The effective hole mass and minimum direct gap of crystals that contain gallium from calculation

The calculations used PBEsol as implemented in VASP. They were carried out for 10 crystals that contain gallium. The table gives the resulting effective hole mass and minimum direct gap. Before these calculations, all structures were relaxed with PBE. Unlike the other columns, the mean atomic mass is fixed by the formula.

| crystal | structure | hole mass (mₑ) | minimum direct gap (eV) | mean atomic mass (u) |
|---|---|---|---|---|
| AlGa4As5 | I-4m2 | 0.069 | 0.391 | 68 |
| Al3Ga2As5 | R3m | 0.136 | 0.798 | 60 |
| AlGa2As2P | P3m1 | 0.142 | 0.717 | 58 |
| AlGa4In3P8 | Pm | 0.176 | 0.929 | 56 |
| YSc4GaN6 | C2 | 0.382 | 1.257 | 35 |
| AlGaInN3 | Cc | 0.430 | 1.508 | 42 |
| Sc2AlGaN4 | Pmm2 | 0.466 | 1.784 | 30 |
| Sr2GaAgO4 | P4/mmm | 1.261 | 1.605 | 52 |
| AlGaIn2O6 | R3 | 1.694 | 1.943 | 42 |
| LuGaIn2O6 | R3 | 2.529 | 1.954 | 57 |

The minimum direct gap ranges from 0.391 eV for AlGa4As5 to 1.954 eV for LuGaIn2O6. The minimum direct gap and the effective hole mass tend to rise together. This holds for most, though not necessarily all, entries. Compare Al3Ga2As5 with AlGa2As2P. Al3Ga2As5 has the larger minimum direct gap of the two, 0.798 eV against 0.717 eV. Its effective hole mass is still smaller, 0.136 mₑ against 0.142 mₑ. This pair is an exception. Split the table into the 3 crystals that contain arsenic and the others. The mean minimum direct gap is 0.635 eV in the first group. It is 1.569 eV in the second.